**Results for crystals that contain gallium: band gaps**

Here we turn to 15 crystals that contain gallium. Their band gaps, as listed in the table, come from calculations with vdW-DF-cx performed in VASP. The crystal structures had been relaxed beforehand with r2SCAN. Strictly speaking, the mean atomic mass is not an outcome of the calculations but a consequence of the composition given by the formula.

```
crystal            mean atomic mass (u)  band gap (eV)
GaAuTe2 (C2/m)                   130.47            0.0
GaP (rock salt)                   50.35            0.0
Ga2PN (P4/mmm)                    46.11            0.0
GaInTe2 (R-3m)                   109.94            0.0
YGa3 (Cu3Au type)                 74.52            0.0
Al3Ga2Sb5 (R3m)                   82.92            0.5
AlGa5As6 (Cm)                     68.76            0.6
GaN (rock salt)                   41.87            0.6
GaIn3Cd2O8 (R-3m)                 54.79            1.1
Al4GaAs5 (Cm)                     55.23            1.4
Zn2GaIn3O8 (R-3m)                 48.07            1.5
Sc3Al2GaN6 (Amm2)                 28.55            1.5
GaAlN2 (C2/m)                     31.18            1.8
Mg2GaIn3O8 (R-3m)                 42.20            2.1
GaPO4 (I-4)                       27.45            4.9
```

The 4 crystals that contain oxygen have a mean band gap of 2.4 eV, compared with 0.6 eV for the rest. Crystals with a higher mean atomic mass tend to have a smaller band gap. The tendency is not without exceptions. Thus AlGa5As6 has a higher mean atomic mass than Ga2PN (68.76 u against 46.11 u), yet its band gap is larger: 0.6 eV compared with 0.0 eV.

Some of the crystals considered here exist only on paper. The calculations say nothing about whether each can be made.